For 8 crystals that contain nitrogen, the density, volume per atom and formation energy were calculated with vdW-DF-C09 using SIESTA 5.4.2, and the results are collected in the following table. Unlike the other columns, the mean atomic mass is not calculated but is fixed by the chemical formula.

<table>
<tr><th>crystal</th><th>structure</th><th>mean atomic mass (u)</th><th>density (g/cm³)</th><th>volume per atom (Å³)</th><th>formation energy (eV/atom)</th></tr>
<tr><td>BN</td><td>wurtzite</td><td>12.4</td><td>3.4</td><td>5.97</td><td>-1.66</td></tr>
<tr><td>TaNbN2</td><td>P-6m2</td><td>75.5</td><td>11.7</td><td>10.73</td><td>-1.64</td></tr>
<tr><td>YSc2Ga2N5</td><td>I4mm</td><td>38.8</td><td>5.6</td><td>11.57</td><td>-1.49</td></tr>
<tr><td>Si2Ge3SnN8</td><td>Pm</td><td>36.1</td><td>4.8</td><td>12.51</td><td>-0.50</td></tr>
<tr><td>Ga2In3N5</td><td>Cm</td><td>55.4</td><td>6.5</td><td>14.06</td><td>-0.38</td></tr>
<tr><td>Al2InP2N</td><td>P3m1</td><td>40.8</td><td>3.6</td><td>18.88</td><td>-0.36</td></tr>
<tr><td>SiGe3Sn2N8</td><td>Pm</td><td>42.5</td><td>5.2</td><td>13.56</td><td>-0.25</td></tr>
<tr><td>AlBSbN</td><td>Pmm2</td><td>43.4</td><td>4.5</td><td>16.10</td><td>-0.05</td></tr>
</table>

The density ranges from 3.4 g/cm³ for BN to 11.7 g/cm³ for TaNbN2. As a rule, though not without exceptions, the crystals whose mean atomic mass is higher are also those whose density is higher.

A case that does not fit is that of AlBSbN and YSc2Ga2N5. The mean atomic mass is 43.4 u for AlBSbN and 38.8 u for YSc2Ga2N5, and the density is 4.5 g/cm³ and 5.6 g/cm³, so the crystal with the higher mean atomic mass here has the lower density. AlBSbN has heavier atoms than YSc2Ga2N5, yet it is less dense. The reason is the volume per atom, which is 16.10 Å³ for AlBSbN against 11.57 Å³ for YSc2Ga2N5. The same kind of departure appears when Al2InP2N is compared with Si2Ge3SnN8. At 40.8 u, the mean atomic mass of Al2InP2N is higher than that of Si2Ge3SnN8, which is 36.1 u, but the density of Al2InP2N, at 3.6 g/cm³, is lower than the value of 4.8 g/cm³ for Si2Ge3SnN8. Despite its heavier atoms, Al2InP2N has the lower density. Each atom of Al2InP2N takes up 18.88 Å³, while each atom of Si2Ge3SnN8 takes up 12.51 Å³, and this difference accounts for the result.

Calculations of this kind do not show whether all of these crystals can be made, and some of them exist only on paper.